Overview of lattice parameter a, formation energy and lattice parameter b for crystals of space group Pmmm that contain fluorine

You'll find 6 crystals of space group Pmmm that contain fluorine listed below together with their lattice parameter a, formation energy and lattice parameter b, each calculated with SevenNet-l3i5 using SevenNet 0.13.0.

```
crystal	a (Å)	formation energy (eV/atom)	b (Å)
TaNbO4F2	4.132	-2.7651	5.5163
Zr2Pb2N3F3	4.062	-1.4695	4.2722
Hf2Pb2N3F3	4.046	-1.5923	4.2205
Sn2Pb2N3F3	3.923	-0.5783	4.2144
Ti2Pb2N3F3	3.934	-1.4479	4.0048
CdSiH3F3	3.539	-1.1927	3.6975
```

The lattice parameter a ranges from 3.539 Å for CdSiH3F3 up to 4.132 Å for TaNbO4F2. There is a general tendency for the lattice parameter b to be larger where the lattice parameter a is larger. Take Ti2Pb2N3F3 and Sn2Pb2N3F3, which do not fit: the lattice parameter a of Ti2Pb2N3F3 is larger (3.934 Å, against 3.923 Å for Sn2Pb2N3F3), whilst its lattice parameter b is smaller (4.0048 Å, against 4.2144 Å). For Ti2Pb2N3F3 3.934 Å, Zr2Pb2N3F3 4.062 Å, Hf2Pb2N3F3 4.046 Å, in which each step replaces one element by the one below it in its group, the lattice parameter a does not move steadily in one direction.